## A table of crystals of space group C2 with their Young's modulus and transverse speed of sound

The table below listed the Young's modulus and transverse speed of sound of 12 crystals of space group C2, all calculated with MACE-MPA-0 in MACE.

| crystal | Young's modulus (GPa) | transverse speed of sound (km/s) |
|---|---|---|
| ZnAg2SiSe2S2 | 43.8 | 1.84 |
| AlCuSb2P2 | 53.1 | 2.02 |
| TiSi2GeO8 | 53.8 | 3.25 |
| AuBiP2O7 | 54.2 | 1.84 |
| MgCu2GeSe2S2 | 58.1 | 2.24 |
| Mg2Ge2AsP3 | 61.9 | 2.65 |
| AlGaInSbAs2 | 67.3 | 2.31 |
| Si2GeO6 | 87.8 | 3.54 |
| CoPd5C2 | 93.7 | 1.85 |
| Y3Ta2Al3O14 | 111.0 | 2.89 |
| Mg3ZnGe4O12 | 155.9 | 3.68 |
| HfTi4RuC2N4 | 353.7 | 4.32 |

- Crystals with a higher Young's modulus mostly had a higher transverse speed of sound as well, though the tendency was not strict.
- Comparing CoPd5C2 with TiSi2GeO8 gave a counterexample. The Young's modulus of CoPd5C2, 93.7 GPa, was higher than that of TiSi2GeO8, 53.8 GPa, whereas its transverse speed of sound, 1.85 km/s, was lower than the 3.25 km/s found for TiSi2GeO8.
- A useful comparison was that of AlCuSb2P2 with TiSi2GeO8. Their Young's moduli of 53.1 GPa and 53.8 GPa were almost equal, while their transverse speeds of sound of 2.02 km/s and 3.25 km/s were not.